This section reports calculated values of the minimum optical phonon frequency, mean nearest-neighbour distance and maximum zone-centre phonon frequency without LO shift for 13 crystals of space group P3m1. All calculations were carried out in UPET at the PET-OMAD-S level.

```
crystal	min. optical phonon at Γ (cm⁻¹)	mean nearest-neighbour distance (Å)	max. phonon at Γ, no LO shift (cm⁻¹)
Si3Pb3C2	-297.3	2.34	554
AlSbAsN	-195.7	2.16	657
Zn3Pb3Se5S	-25.5	2.59	270
AlGa3Sb4	35.5	2.65	313
ZnPb2SeS2	40.1	2.77	259
MgZn2Se3	44.4	2.46	305
InAu2Pd	60.5	2.76	206
Si7Ge	65.8	2.36	493
InBP2	94.9	2.12	692
HfTiWC3	101.0	2.19	696
BaAlSiH	142.4	2.14	1212
TaNbSi	152.6	2.52	457
AlBPN	169.0	1.77	824
```

The maximum zone-centre phonon frequency without LO shift and the mean nearest-neighbour distance show a broad tendency to run in opposite directions. Crystals with a higher maximum zone-centre phonon frequency without LO shift mostly have a smaller mean nearest-neighbour distance. The trend does not hold for all pairs. The maximum zone-centre phonon frequency without LO shift of AlGa3Sb4 is higher than that of Zn3Pb3Se5S (313 cm⁻¹ against 270 cm⁻¹), but its mean nearest-neighbour distance is larger (2.65 Å against 2.59 Å).

The phonon frequencies are listed in the table, where imaginary values are reported as negative numbers. Any such value implies that the structure is unstable in this configuration.